For 13 crystals of two elements, the minimum optical phonon frequency and density were calculated with revPBE+D3(BJ) in CP2K. The values are collected in the following table.

| crystal | structure | min. optical phonon at Γ (cm⁻¹) | density (g/cm³) |
|---|---|---|---|
| SiS2 | rutile | -118.3 | 3.10 |
| In2O | Pn-3m | -86.8 | 6.18 |
| SiSe2 | rutile | -86.3 | 5.05 |
| LaHg2 | P6/mmm | 45.2 | 11.80 |
| As2Te3 | C2/m | 49.3 | 6.59 |
| InS | C2/m | 49.5 | 5.42 |
| Cu2O | Pn-3m | 63.2 | 6.15 |
| ZnO | wurtzite | 89.2 | 5.55 |
| Ga2S3 | R-3c | 100.5 | 4.39 |
| SnO | P4/nmm | 105.8 | 6.37 |
| SnSe2 | CdI2 type | 134.6 | 6.17 |
| LaCu2 | P6/mmm | 138.0 | 7.49 |
| BaB6 | Pm-3m | 200.3 | 4.42 |

Among these crystals, BaB6 has the highest minimum optical phonon frequency, at 200.3 cm⁻¹, and SiS2 the lowest, at -118.3 cm⁻¹. Knowing the density of a crystal in this table gives no clear indication of its minimum optical phonon frequency. The minimum optical phonon frequency of In2O is -86.8 cm⁻¹ and that of Cu2O is 63.2 cm⁻¹, a clear difference, even though their density is nearly equal at 6.18 g/cm³ and 6.15 g/cm³.

Imaginary phonon frequencies are listed in the table as negative values. Any such entry indicates that the structure, as given, is not stable.